A survey of films with (100) faces: computed density of states near the Fermi level and work function

Gathered in the table are 8 films with (100) faces, together with their density of states near the Fermi level and work function as calculated with CP2K using PBE. The crystal structures used here had previously been relaxed with PBEsol.

```
crystal,crystal structure,film,DOS within 0.2 eV of the Fermi level (states/eV per atom),work function (eV)
W3Si5Ge(100),Fmm2,6.8 Å,0.7,4.4
TiTaSi2(100),Immm,3.5 Å,0.9,3.8
IrSi(100),Pnma,11.1 Å,0.6,5.1
GaPt2Sb(100),Pmn2_1,7.6 Å,0.4,4.6
WMoN(100),I-4m2,8.5 Å,0.5,4.0
NbSiAs(100),P4/nmm,8.7 Å,0.5,4.7
W3Si4Ge2(100),Fmm2,4.6 Å,0.6,4.7
NbWSi4(100),C2/m,16.0 Å,0.4,4.4
```

The work functions do not follow the densities of states near the Fermi level in any recognisable way across these crystals.